Calculated density of states near the Fermi level and net spin moment per atom of films that contain cobalt

Calculated with PW91 in FLEUR MaX-R8.1, the density of states near the Fermi level and net spin moment per atom of 8 films that contain cobalt are collected in the table below. Structures used here had been relaxed beforehand with PBEsol.

| crystal | crystal structure | film | DOS within 0.2 eV of the Fermi level (states/eV per atom) | net moment per atom (μB) |
|---|---|---|---|---|
| Co2PtSi(001) | – | 9 Å, Si at the surface | 1.091 | 0.6 |
| AlCo2Ir(010) | Immm | 8.2 Å | 1.053 | 0.8 |
| CoCu3(111) | Cu3Au type | 6.1 Å | 1.043 | 0.3 |
| FeCo(110) | Cmme | 9.1 Å | 1.028 | 2.1 |
| Co2Pd(100) | Immm | 6.5 Å | 1.028 | 1.4 |
| CoPd(111) | – | 8 Å, Pd at the surface | 0.855 | 0.9 |
| Al4FeCo(001) | – | 13 Å, Fe at the surface | 0.694 | 0.3 |
| CoAu(111) | – | 8 Å, Au at the surface | 0.412 | 0.8 |

For CoCu3(111) and FeCo(110), density of states near the Fermi level is almost identical at 1.043 states/eV per atom and 1.028 states/eV per atom, whereas net spin moment per atom differs clearly, at 0.3 μB and 2.1 μB. In this set, knowing the density of states near the Fermi level of a crystal says little about its net spin moment per atom.